For 21 crystals that contain oxygen, the minimum direct gaps were calculated with HSEsol using the unnamed plane-wave code. The results are given in the table. Atomic positions and cell parameters were taken from earlier relaxations with rVV10. The column of mean atomic masses follows from the formulas and requires no calculation of the crystals.

```json
[
  {"crystal": "CrMoO6 (P2_1/m)", "mean atomic mass (u)": 30, "minimum direct gap (eV)": 3.02},
  {"crystal": "Al2Ge2O5 (P-3m1)", "mean atomic mass (u)": 31, "minimum direct gap (eV)": 1.02},
  {"crystal": "MgGeO2 (P4/nmm)", "mean atomic mass (u)": 32, "minimum direct gap (eV)": 3.04},
  {"crystal": "Cr3WO12 (Pm)", "mean atomic mass (u)": 33, "minimum direct gap (eV)": 2.54},
  {"crystal": "Ca2TiSnO6 (P4mm)", "mean atomic mass (u)": 34, "minimum direct gap (eV)": 4.11},
  {"crystal": "Sc2Ge2O5 (P-3m1)", "mean atomic mass (u)": 35, "minimum direct gap (eV)": 1.75},
  {"crystal": "WMo3O12 (Pm)", "mean atomic mass (u)": 41, "minimum direct gap (eV)": 3.57},
  {"crystal": "ZnGeO2 (P4/nmm)", "mean atomic mass (u)": 43, "minimum direct gap (eV)": 2.95},
  {"crystal": "GeSnO4 (P-3m1)", "mean atomic mass (u)": 43, "minimum direct gap (eV)": 3.10},
  {"crystal": "Sr2TiSnO6 (P4/mmm)", "mean atomic mass (u)": 44, "minimum direct gap (eV)": 3.74},
  {"crystal": "WMoO6 (P2_1/m)", "mean atomic mass (u)": 47, "minimum direct gap (eV)": 3.42},
  {"crystal": "In2Ge2O5 (P-3m1)", "mean atomic mass (u)": 51, "minimum direct gap (eV)": 1.15},
  {"crystal": "Ba2TiSnO6 (P4/mmm)", "mean atomic mass (u)": 54, "minimum direct gap (eV)": 3.31},
  {"crystal": "ZnSnO2 (P4/nmm)", "mean atomic mass (u)": 54, "minimum direct gap (eV)": 2.17},
  {"crystal": "Lu2Ge2O5 (P-3m1)", "mean atomic mass (u)": 64, "minimum direct gap (eV)": 1.61},
  {"crystal": "CdSnO2 (P4/nmm)", "mean atomic mass (u)": 66, "minimum direct gap (eV)": 1.94},
  {"crystal": "TiSnPb2O6 (P4mm)", "mean atomic mass (u)": 68, "minimum direct gap (eV)": 3.41},
  {"crystal": "WO2 (R3m)", "mean atomic mass (u)": 72, "minimum direct gap (eV)": 2.17},
  {"crystal": "GePbO2 (P4/nmm)", "mean atomic mass (u)": 78, "minimum direct gap (eV)": 2.37},
  {"crystal": "Pb2Sb2O5 (P-3m1)", "mean atomic mass (u)": 82, "minimum direct gap (eV)": 0.85},
  {"crystal": "Hg2TeO3 (Pma2)", "mean atomic mass (u)": 96, "minimum direct gap (eV)": 3.25}
]
```

With 4.11 eV, the minimum direct gap of Ca2TiSnO6 is the largest in the set. With 0.85 eV, that of Pb2Sb2O5 is the smallest. The mean atomic mass and the minimum direct gap show no systematic relation here. Averaged over the 4 crystals that contain titanium, the minimum direct gap is 3.64 eV, while the other crystals give a mean of 2.35 eV.